Listed below are 10 films that contain gallium with their electron affinity, band gap and ionisation energy, as obtained from PBE calculations in CP2K. The crystal structures were relaxed beforehand with PBEsol.

| crystal | crystal structure | film | electron affinity (eV) | band gap (eV) | ionisation energy (eV) |
|---|---|---|---|---|---|
| AlGa2N3(010) | Imm2 | 9.5 Å | 3.763 | 2.064 | 5.827 |
| Al3Ga2P4N(010) | Cm | 7.4 Å | 4.148 | 1.502 | 5.650 |
| GaInO3(11-20) | R3c | 10.5 Å | 5.627 | 1.483 | 7.110 |
| AlGaInAs3(010) | Imm2 | 4.1 Å | 3.673 | 1.403 | 5.076 |
| AlGa2In2As5(100) | Imm2 | 4.1 Å | 3.612 | 1.353 | 4.965 |
| GaIn2As3(100) | Imm2 | 8.4 Å | 3.902 | 0.979 | 4.881 |
| GaIn2SbAs2(11-20) | P3m1 | 8.6 Å | 3.916 | 0.819 | 4.735 |
| Ga2SbAs(11-20) | R3m | 8.3 Å | 3.916 | 0.772 | 4.688 |
| Al2GaSb3(010) | Cm | 19.6 Å | 4.069 | 0.568 | 4.637 |
| GaIn4SbAs4(11-20) | R3m | 6.5 Å | 4.506 | 0.317 | 4.823 |

Across the table, the band gap ranges from 0.317 eV for GaIn4SbAs4(11-20) to 2.064 eV for AlGa2N3(010). Where the band gap is larger, the ionisation energy is mostly higher as well.

An exception is Ga2SbAs(11-20): its band gap is larger than that of GaIn4SbAs4(11-20) (0.772 eV against 0.317 eV), but its ionisation energy is lower (4.688 eV against 4.823 eV). For Al3Ga2P4N(010) and GaInO3(11-20), the band gap is 1.502 eV and 1.483 eV respectively, nearly the same, whereas the ionisation energy is 5.650 eV and 7.110 eV.